# Films that contain carbon: mean nearest-neighbour distance and surface energy

Calculated values (PET-MAD-S 1.6, UPET) of the mean nearest-neighbour distance and surface energy for 12 films that contain carbon follow.

| crystal | crystal structure | film | mean nearest-neighbour distance (Å) | surface energy (J/m²) |
|---|---|---|---|---|
| Hf4TiC5(100) | C2/m | 9.3 Å | 2.14 | 4.23 |
| HfNb2VC4(11-20) | R3m | 4.7 Å | 2.10 | 3.65 |
| Ta2NbC3(10-10) | P-3m1 | 8.2 Å | 2.08 | 3.61 |
| TiSi3C4(11-20) | P3m1 | 7.8 Å | 1.85 | 2.46 |
| WSiC2(11-20) | R3m | 9.3 Å | 1.88 | 2.37 |
| TiNbInC(11-20) | P-6m2 | 4.7 Å | 2.28 | 2.31 |
| Zr5C2N3(100) | C2/m | 14.6 Å | 2.23 | 2.04 |
| HfTi2CN2(110) | I4/mmm | 4.4 Å | 2.09 | 1.65 |
| Hf2Ta3C5(010) | Immm | 9.0 Å | 2.18 | 1.62 |
| NbC(001) | rock salt | 13.3 Å | 2.18 | 1.42 |
| Si2GeSnC2(11-20) | P3m1 | 7.0 Å | 1.98 | 1.16 |
| Na4ZrCO6(100) | C2 | 9.3 Å | 1.81 | 0.57 |

Sorting by surface energy gives no recognisable order in mean nearest-neighbour distance.